## A table of films with (110) faces with their electron affinity, minimum direct gap and ionisation energy

In this exercise we examine 11 films with (110) faces. The table reports their electron affinity, minimum direct gap and ionisation energy, each calculated with LDA as implemented in CP2K. The crystal structures used here had previously been relaxed with PBEsol.

| crystal | crystal structure | film | electron affinity (eV) | minimum direct gap (eV) | ionisation energy (eV) |
|---|---|---|---|---|---|
| SnPb4Se5(110) | I4/mmm | 12.1 Å | 3.934 | 0.597 | 4.5 |
| YScInN3(110) | I4mm | 9.3 Å | 3.203 | 0.863 | 4.1 |
| AlGaInSb2P(110) | C222_1 | 11.5 Å | 3.885 | 0.696 | 4.6 |
| KTi2AlO6(110) | Amm2 | 4.3 Å | 3.420 | 3.163 | 6.6 |
| ZnS(110) | zinc blende | 5.7 Å | 3.795 | 2.416 | 6.0 |
| Al7As5P2(110) | – | 14 Å, P at the surface | 4.740 | 1.302 | 5.5 |
| InAs(110) | zinc blende | 8.6 Å | 4.183 | 0.799 | 5.0 |
| Cs2InAgF6(110) | Fm-3m | 6.4 Å | 4.241 | 2.344 | 6.6 |
| CsBrF(110) | I4/mmm | 9.1 Å | 3.365 | 2.517 | 5.9 |
| Sc2Si2O7(110) | C2/m | 15.2 Å | 3.582 | 4.075 | 7.6 |
| Ge(110) | Ia-3 | 7.4 Å, H-capped | 3.578 | 0.626 | 4.2 |

The minimum direct gap is largest for Sc2Si2O7(110), which reaches 4.075 eV, and smallest for SnPb4Se5(110), which has 0.597 eV. A larger minimum direct gap is generally accompanied by a higher ionisation energy in this table. The tendency does not hold in every case. Compare YScInN3(110) and SnPb4Se5(110): the former has the larger minimum direct gap (0.863 eV against 0.597 eV), but its ionisation energy is lower (4.1 eV against 4.5 eV).